For 16 crystals that contain cadmium, mean nearest-neighbour distance and density were calculated with PET-OMat-S, using UPET.

<table>
<tr><th>crystal</th><th>mean nearest-neighbour distance (Å)</th><th>density (g/cm³)</th></tr>
<tr><td>Cd2BiCl (R-3m)</td><td>3.067</td><td>6.62</td></tr>
<tr><td>Cs2CdPbBr3Cl3 (Cmmm)</td><td>2.999</td><td>4.21</td></tr>
<tr><td>CdHg3Se4 (P-43m)</td><td>2.701</td><td>6.99</td></tr>
<tr><td>MgCd2Ag (Heusler)</td><td>2.964</td><td>7.39</td></tr>
<tr><td>Mg2CdO3 (I-4m2)</td><td>2.038</td><td>4.22</td></tr>
<tr><td>Cd3Ni (Cu3Au type)</td><td>2.953</td><td>9.03</td></tr>
<tr><td>Cd6Te3Se2S (C2/m)</td><td>2.881</td><td>6.70</td></tr>
<tr><td>Cd2SnTeSe2 (P3m1)</td><td>2.932</td><td>6.51</td></tr>
<tr><td>CdCu2 (P6_3/mmc)</td><td>2.625</td><td>8.97</td></tr>
<tr><td>KCdI3 (cubic perovskite)</td><td>3.247</td><td>4.10</td></tr>
<tr><td>Cd2WC2 (Imm2)</td><td>2.169</td><td>7.51</td></tr>
<tr><td>Zn2CdNi (P4/mmm)</td><td>2.615</td><td>8.19</td></tr>
<tr><td>CdSnSb2 (Amm2)</td><td>2.842</td><td>5.40</td></tr>
<tr><td>CdNiGe8 (C222)</td><td>2.531</td><td>6.56</td></tr>
<tr><td>Mg3Cd4HgSe4S4 (P3m1)</td><td>2.541</td><td>4.50</td></tr>
<tr><td>V2CdO6 (C2/m)</td><td>1.816</td><td>4.60</td></tr>
</table>

Density ranges from 4.10 g/cm³ for KCdI3 to 9.03 g/cm³ for Cd3Ni. Here the density says little about the mean nearest-neighbour distance. Mean density: 7.93 g/cm³ for the 3 crystals that contain nickel, 5.98 g/cm³ for the rest.